Calculated band gap and net spin moment per atom for crystals that contain hydrogen

We calculated band gap and net spin moment per atom for 9 crystals that contain hydrogen. The method was r2SCAN and the program was VASP. The results are collected in the table below. The crystal structures were relaxed beforehand with PBE, a different method from the one used for these values. Unlike the other columns, the mean atomic mass was not computed. It is simply read off from the formula.

\begin{tabular}{lrrrr}
\hline
crystal & structure & band gap (eV) & net moment per atom (μB) & mean atomic mass (u) \\
\hline
Ni2PbAs2H2O10 & C2/m & 0.706 & 0.118 & 37.44 \\
GdH3O3 & P6\_3/m & 4.151 & 1.000 & 29.75 \\
CaLiTiH6 & F-43m & 0.000 & 0.111 & 11.21 \\
ZrFeH2 & Cmmm & 0.000 & 0.000 & 37.27 \\
Ru2PbAs2H2O10 & C2/m & 0.642 & 0.117 & 42.42 \\
SrLiTiH6 & F-43m & 0.000 & 0.111 & 16.50 \\
TiHI & P6\_3/mmc & 0.000 & 0.667 & 58.59 \\
PrH3O3 & P6\_3/m & 1.087 & 0.286 & 27.42 \\
CoH4Cl2O2 & Immm & 1.697 & 0.333 & 18.43 \\
\hline
\end{tabular}

Of the crystals in the table, 5 contain oxygen. These have a mean band gap of 1.657 eV. The other crystals have a mean of 0.000 eV. Compare the columns for band gap and net spin moment per atom. Where the band gap is larger, the net spin moment per atom is mostly larger too. Not every pair fits. Compare Ni2PbAs2H2O10 (band gap 0.706 eV, net spin moment per atom 0.118 μB) with TiHI (band gap 0.000 eV, net spin moment per atom 0.667 μB). The band gap is larger for Ni2PbAs2H2O10, and yet the net spin moment per atom is smaller.